## Volume per atom, Fermi velocity and density for crystals with the antifluorite structure

We calculated the volume per atom, Fermi velocity and density of 9 crystals with the antifluorite structure. The method was r2SCAN, and the program was the unnamed code. The results are in the table. Unlike the other columns, the mean atomic mass was not computed. It was derived from the formula.

| crystal | mean atomic mass (u) | volume per atom (Å³) | mean Fermi velocity (×10⁵ m/s) | density (g/cm³) |
|---|---|---|---|---|
| Pt2Si | 139.4 | 15.4 | 5.3 | 15.0 |
| Zn2Au | 109.2 | 18.2 | 11.8 | 10.0 |
| In2Rh | 110.8 | 21.0 | 8.9 | 8.7 |
| Al2Au | 83.6 | 18.1 | 11.2 | 7.7 |
| Cu2O | 47.7 | 11.0 | 1.1 | 7.2 |
| Sn2C | 83.1 | 21.0 | 7.9 | 6.6 |
| Al2Sn | 57.6 | 24.5 | 8.1 | 3.9 |
| Mg2Cd | 53.7 | 25.1 | 9.8 | 3.6 |
| Mg2Zn | 38.0 | 22.0 | 9.6 | 2.9 |

Volume per atom and density tended to move in opposite directions. A larger volume per atom usually came with a lower density. An exception appeared with Zn2Au. Its volume per atom of 18.2 Å³ exceeded the 11.0 Å³ of Cu2O. Its density of 10.0 g/cm³ was nonetheless higher than that of Cu2O, which was 7.2 g/cm³. Heavier atoms made Zn2Au the denser crystal. Their mean mass was 109.2 u, against 47.7 u for Cu2O. The larger volume per atom of Zn2Au did not outweigh this. Density is mean atomic mass over volume per atom. The volume per atom ranged from 11.0 Å³ for Cu2O to 25.1 Å³ for Mg2Cd.